Here we look at 6 films that contain silicon. Their surface energy, density of states near the Fermi level, mean nearest-neighbour distance and work function were calculated in the unnamed plane-wave code with PBEsol, and the table below shows the results.

```
crystal        crystal structure    film  surface energy (J/m²)  DOS within 0.2 eV of the Fermi level (states/eV per atom)  mean nearest-neighbour distance (Å)  work function (eV)
ThCoSi3(100)                I4mm  12.4 Å                    1.6                                                        0.4                               2.3906                 4.0
TiTa2Si2(100)             P4/mbm  13.2 Å                    3.1                                                        0.6                               2.5052                 4.4
W2Si3Ge(010)                Cmmm   7.9 Å                    2.4                                                        0.6                               2.5436                 4.5
PdPtSiGe(001)             P2_1/m  12.2 Å                    1.2                                                        0.3                               2.4291                 4.6
WSiGe(100)                  I4mm   8.1 Å                    2.5                                                        0.5                               2.5770                 4.9
Pt2Si(10-10)               P-62m   5.6 Å                    1.9                                                        0.4                               2.3775                 5.2
```

On the whole, the density of states near the Fermi level rises along with the surface energy: where the surface energy is higher, the density of states near the Fermi level is usually higher too. Contrary to this tendency, WSiGe(100) has a higher surface energy than W2Si3Ge(010) (2.5 J/m² against 2.4 J/m²), while its density of states near the Fermi level is lower (0.5 states/eV per atom against 0.6 states/eV per atom). The surface energy is highest for TiTa2Si2(100), at 3.1 J/m², and lowest for PdPtSiGe(001), at 1.2 J/m².